We have now completed PET-OMAD-S calculations in UPET for 7 crystals of space group P2/m that contain oxygen, and the table below gives the resulting lattice parameter a and bulk modulus for each of them.

```
crystal    a (Å)  bulk modulus (GPa)
NbW3O8    4.9655               274.1
ZrW3O8    4.9798               258.0
HfW3O8    4.9445               256.3
Nb2PNO    5.3970               148.5
TaW3O8    4.9647               280.4
Ti2NbWO8  4.7503               231.3
PtSnO4    4.6453               205.4
```

The lattice parameter a ranges from 4.6453 Å for PtSnO4 up to 5.3970 Å for Nb2PNO. Knowing the lattice parameter a of a crystal in this table tells us little about its bulk modulus.